# Maximum atomic spin moment and gap between filled and empty levels across a set of point defects in crystals that contain scandium

Here we look at 8 point defects in crystals that contain scandium. For each one, the table gives the maximum atomic spin moment and gap between filled and empty levels, calculated with r2SCAN+rVV10 using the unnamed plane-wave code. These calculations did not relax the structures themselves. The structures had already been relaxed with PBE.

| crystal | crystal structure | defect | max. spin moment of an atom (μB) | gap between filled and empty levels (eV) |
|---|---|---|---|---|
| Sc2GaN3 | P3m1 | Sc vacancy (site 3 of 4), cell of 35 atoms | 0.62 | 0.00 |
| YSc2In3N6 | Cm | In vacancy (site 2 of 3), cell of 23 atoms | 0.35 | 0.00 |
| ScTaO4 | C2/c | Ta vacancy, cell of 23 atoms | 1.02 | 0.00 |
| Sc4AlInN6 | C2/m | Cd-doped, cell of 24 atoms | 0.19 | 0.03 |
| ScInN2 | R-3m | Fe-doped, cell of 32 atoms | 3.77 | 0.70 |
| YSc2Al2InN6 | P1 | 5.56% C | 0.40 | 0.90 |
| Sc2Br3F3 | – | Se-doped, sheet, cell of 32 atoms | 0.53 | 1.12 |
| ScBiO3 | R3c | Mn-doped, cell of 30 atoms | 3.28 | 1.47 |

It is natural to ask whether the maximum atomic spin moment and the gap between filled and empty levels are linked. For the crystals in this table, there is no clear sign that they are. Taking the mean gap between filled and empty levels over the 5 crystals that contain nitrogen gives 0.33 eV. For the remaining crystals, the mean is 0.86 eV.